Calculated Fermi velocity, minimum optical phonon frequency and maximum zone-centre phonon frequency without LO shift for crystals that contain zirconium

Here are 9 crystals that contain zirconium with their Fermi velocity, minimum optical phonon frequency and maximum zone-centre phonon frequency without LO shift. The values were calculated with HSE06, using the unnamed code.

| crystal | structure | mean Fermi velocity (×10⁵ m/s) | min. optical phonon at Γ (cm⁻¹) | max. phonon at Γ, no LO shift (cm⁻¹) |
|---|---|---|---|---|
| Zr3Ag | I4/mmm | 3.27 | 67.0 | 189.5 |
| Zr3Sn | I4/mmm | 4.28 | 124.4 | 209.5 |
| Zr3In | I4/mmm | 3.97 | 113.5 | 210.9 |
| MgZr3 | I4/mmm | 2.81 | 74.0 | 264.2 |
| Zr2N | CdI2 type | 3.40 | 158.7 | 511.6 |
| ZrNbN2 | P4/mmm | 9.67 | 138.2 | 537.0 |
| ScZrN2 | R-3m | 9.16 | 206.1 | 593.4 |
| ZrCuN2 | P3m1 | 3.11 | 80.1 | 630.2 |
| ZrHf2N | Cmmm | 5.14 | 114.6 | 632.6 |

The Fermi velocity and the minimum optical phonon frequency mostly move together in this table, with a higher Fermi velocity usually meaning a higher minimum optical phonon frequency. An example that does not fit is ZrHf2N, whose Fermi velocity of 5.14 ×10⁵ m/s is higher than the 3.40 ×10⁵ m/s of Zr2N, while its minimum optical phonon frequency, at 114.6 cm⁻¹, is lower than the 158.7 cm⁻¹ of Zr2N. Of the crystals in the table, ZrNbN2 has the highest Fermi velocity (9.67 ×10⁵ m/s) and MgZr3 the lowest Fermi velocity (2.81 ×10⁵ m/s). The 5 crystals that contain nitrogen have a mean Fermi velocity of 6.10 ×10⁵ m/s, the others one of 3.58 ×10⁵ m/s.